The elastic constant C44, elastic constant C13, elastic constant C11 and density of 8 crystals that contain mercury are given in the table below. None of these values is measured: each was calculated with SevenNet-l3i5+D3(BJ) in SevenNet 0.13.0.

| crystal | structure | C44 (GPa) | C13 (GPa) | C11 (GPa) | density (g/cm³) |
|---|---|---|---|---|---|
| BaHgAsF | P4/nmm | 16.8 | 36.55 | 97.0 | 7.8 |
| HgS | P6_3mc | 9.6 | 43.48 | 71.4 | 7.4 |
| ZnHgSe2 | P6_3mc | 12.8 | 38.25 | 68.1 | 6.8 |
| Zn3HgTe4 | P3m1 | 12.8 | 29.56 | 63.8 | 6.3 |
| HgF | I4/mmm | 6.8 | 44.82 | 32.1 | 9.7 |
| HgCl | I4/mmm | 4.6 | 10.43 | 20.9 | 7.0 |
| HgBr | I4/mmm | 5.7 | 10.80 | 20.4 | 7.6 |
| HgI | I4/mmm | 6.2 | 14.78 | 16.5 | 7.7 |

The data suggest that the elastic constant C11 tends to increase with the elastic constant C44, even if not every crystal follows this. HgI goes against this. Its elastic constant C44 is higher than that of HgCl (6.2 GPa against 4.6 GPa), yet its elastic constant C11 is lower (16.5 GPa against 20.9 GPa). BaHgAsF comes out with the highest elastic constant C11 in the table, 97.0 GPa, whilst HgI has the lowest elastic constant C11, 16.5 GPa.